Calculations with MEAM, performed in LAMMPS 22 Jul 2025, provide the surface energy and mean nearest-neighbour distance of the 7 films with (110) faces shown below.

| crystal | crystal structure | film | surface energy (J/m²) | mean nearest-neighbour distance (Å) |
|---|---|---|---|---|
| Ir(110) | fcc | 16.3 Å | 3.06 | 2.713 |
| Pt(110) | fcc | 7.0 Å | 2.11 | 2.633 |
| CoPt(110) | P4/mmm | 9.5 Å | 2.38 | 2.607 |
| Mn2FeNi(110) | P4/mmm | 4.0 Å | 1.48 | 2.494 |
| MnNi(110) | CsCl type | 16.3 Å | 0.90 | 2.494 |
| Co3Pd(110) | Pmmm | 8.3 Å | 1.99 | 2.477 |
| AlN(110) | zinc blende | 15.6 Å | 1.80 | 1.881 |

A larger mean nearest-neighbour distance tends to go with a higher surface energy, although the relation is not strict. Against this tendency, the surface energy of MnNi(110) is lower than that of AlN(110), 0.90 J/m² as opposed to 1.80 J/m², even though MnNi(110) has the larger mean nearest-neighbour distance of the two (2.494 Å as opposed to 1.881 Å).

MnNi(110) and Co3Pd(110) have nearly the same mean nearest-neighbour distance (2.494 Å and 2.477 Å), but their surface energy differs clearly: 0.90 J/m² against 1.99 J/m². The highest surface energy belongs to Ir(110) (3.06 J/m²), the lowest to MnNi(110) (0.90 J/m²).